## Computed net spin moments per atom in crystals that contain copper

Here we consider 9 crystals that contain copper and report their net spin moments per atom, which were calculated at the PBEsol level with SIESTA 5.4.2. Unlike the other columns, the mean atomic mass is fixed by the formula and needs no calculation.

```
crystal,structure,mean atomic mass (u),net moment per atom (μB)
NiCu5O8,R-3m,36.0,0.0
NiCu3Pt,R3m,88.9,0.1
Ti3CrCu2S8,R-3m,41.4,0.2
Cu3Ru5,Im-3m,87.0,0.4
Mn4FeCuO8,F-43m,33.4,0.5
Co3Cu5,P2/m,61.8,0.6
VMn3Cu2O8,R-3m,33.6,0.7
Mn4NiCuO8,F-43m,33.6,0.7
Mn2CoCuSb2,P-4m2,79.3,1.3
```

The net spin moment per atom ranges from 0.0 μB for NiCu5O8 to 1.3 μB for Mn2CoCuSb2. The mean atomic mass does not follow the net spin moment per atom in any recognizable way across these crystals. The 4 crystals that contain manganese have a mean net spin moment per atom of 0.8 μB, compared with 0.3 μB for the rest.